### Crystals of space group R-3m compared by mean nearest-neighbour distance and maximum atomic spin moment

In this section we look at 7 crystals of space group R-3m, whose mean nearest-neighbour distance and maximum atomic spin moment were calculated with PBEsol in the unnamed code and are given in the table below.

| crystal | mean nearest-neighbour distance (Å) | max. spin moment of an atom (μB) |
|---|---|---|
| LiGdSe2 | 2.8194 | 6.901 |
| MnSe | 2.6475 | 4.059 |
| FeCo2Pt4 | 2.6078 | 2.881 |
| Fe2Ni2Pt | 2.4798 | 2.694 |
| FeCo6 | 2.4453 | 2.254 |
| LiFe6Ge4 | 2.4158 | 1.588 |
| NaRuO2 | 2.1411 | 0.706 |

The ordering by mean nearest-neighbour distance and the ordering by maximum atomic spin moment coincide completely for these crystals. Of the crystals in the table, LiGdSe2 has the largest maximum atomic spin moment, 6.901 μB, and NaRuO2 the smallest, 0.706 μB.